## Computed values: surface energy, band gap, ionisation energy and electron affinity of films with (110) faces

Quantum ESPRESSO was used with PBEsol to calculate the surface energy, band gap, ionisation energy and electron affinity of 11 films with (110) faces. The table gives the results.

```
crystal,crystal structure,film,surface energy (J/m²),band gap (eV),ionisation energy (eV),electron affinity (eV)
BaS(110),rock salt,20.2 Å,0.7,1.592,3.86,2.269
MgO(110),rock salt,6.0 Å,2.3,2.014,4.76,2.745
InTe(110),C2/m,8.3 Å,0.2,0.385,5.18,4.793
CsBrF(110),I4/mmm,6.1 Å,0.1,2.685,5.59,2.907
GaN(110),zinc blende,9.5 Å,1.9,1.618,5.84,4.225
ZnO(110),zinc blende,4.8 Å,1.1,1.508,5.91,4.398
TiSnS4(110),Imma,7.5 Å,0.4,0.584,6.10,5.515
Si2N2O(110),Cmc2_1,18.8 Å,1.9,3.767,6.77,2.999
LiF(110),rock salt,4.3 Å,0.9,5.749,6.86,1.113
Cs2SnCl6(110),Fm-3m,11.0 Å,0.1,2.655,7.14,4.482
Cs2SiF6(110),Fm-3m,9.4 Å,0.2,6.520,7.89,1.370
```

Where the electron affinity is larger, the band gap is mostly smaller. Check Si2N2O(110) and BaS(110) for yourself. Si2N2O(110) has the larger electron affinity (2.999 eV, against 2.269 eV for BaS(110)), yet its band gap (3.767 eV) is larger than that of BaS(110) (1.592 eV). 3 crystals in the table contain fluorine. Their mean band gap is 4.985 eV. The others average 1.765 eV.